**Volume per atom, band gap and density of states near the Fermi level of crystals that contain yttrium**

The following table contains calculated volume per atom, band gap and density of states near the Fermi level for 14 crystals that contain yttrium. The calculations used PBE as implemented in VASP 6.6.1. Volumes calculated with PBE tend to exceed measured values by a small amount, so the resulting densities are somewhat low.

| crystal | volume per atom (Å³) | band gap (eV) | DOS within 0.2 eV of the Fermi level (states/eV per atom) |
|---|---|---|---|
| Y2InPdGe4 (P4/mmm) | 20.3 | 0.00 | 0.497 |
| Y4MgScRu2 (R-3m) | 22.8 | 0.00 | 1.009 |
| YRh2 (cubic Laves) | 17.9 | 0.00 | 0.595 |
| YTiO3 (R-3c) | 11.8 | 0.00 | 0.372 |
| YZn4Au (P6/mmm) | 17.8 | 0.00 | 0.397 |
| YAuTeO (P3m1) | 23.4 | 0.00 | 0.305 |
| YTiCoNi (Pmc2_1) | 16.8 | 0.00 | 0.941 |
| YTiO3 (P6_3/mmc) | 12.9 | 0.00 | 0.518 |
| YCd3 (Fm-3m) | 23.3 | 0.00 | 0.341 |
| YFe2Sb2 (I4/mmm) | 20.9 | 0.00 | 0.689 |
| YGaTl (P-62m) | 24.3 | 0.00 | 0.649 |
| LiY2ZnIn2 (P-6m2) | 23.4 | 0.00 | 0.885 |
| Y2Ni3PCl (R3m) | 17.6 | 0.00 | 0.504 |
| KYGa2Sb2 (Pmm2) | 29.6 | 0.00 | 0.354 |

The largest and smallest values of the volume per atom are those of KYGa2Sb2 (29.6 Å³) and YTiO3 (R-3c) (11.8 Å³). The volume per atom does not vary in any consistent way with the density of states near the Fermi level among these crystals. The 3 crystals in the table that contain titanium differ in mean volume per atom from the others: 13.8 Å³ compared with 21.9 Å³.